Below are 15 crystals of four elements. Their minimum direct gaps were calculated with LDA+U. The program was Quantum ESPRESSO 7.5. Before these calculations, all structures were relaxed with r2SCAN. Unlike the other values, the mean atomic mass is fixed by the formula.

```
crystal              mean atomic mass (u)  minimum direct gap (eV)
Cs2SrV4O12 (P4/mmm)                    39                      2.6
HfSiGeO6 (P2)                          42                      4.5
Y4HfSi3O14 (R-3m)                      38                      4.4
Zn2Al3GaO8 (Cm)                        29                      2.7
BaTi2PbO6 (Amm2)                       54                      2.8
BaSrTi2O6 (Cm)                         42                      2.6
HfTi2Pb3O9 (Pmm2)                      69                      2.7
ZrSiGeO6 (P2)                          32                      4.6
Mg2VInO6 (Cc)                          31                      2.3
Ti2SnPb3O9 (Pmm2)                      65                      2.0
Y4HfGe3O14 (R-3m)                      44                      3.7
NaYCo4O8 (F-43m)                       34                      2.3
Cs2BaV4O12 (P4/mmm)                    42                      2.7
HfTiPb2O6 (Fm-3m)                      74                      2.5
BaTi2SnO6 (Amm2)                       45                      2.3
```

The largest minimum direct gap in the table belongs to ZrSiGeO6, at 4.6 eV. The smallest belongs to Ti2SnPb3O9, at 2.0 eV. Sort the crystals by mean atomic mass. The minimum direct gap then follows no clear trend. 3 crystals in the table contain silicon. Their mean minimum direct gap is 4.5 eV. The mean for the others is 2.6 eV.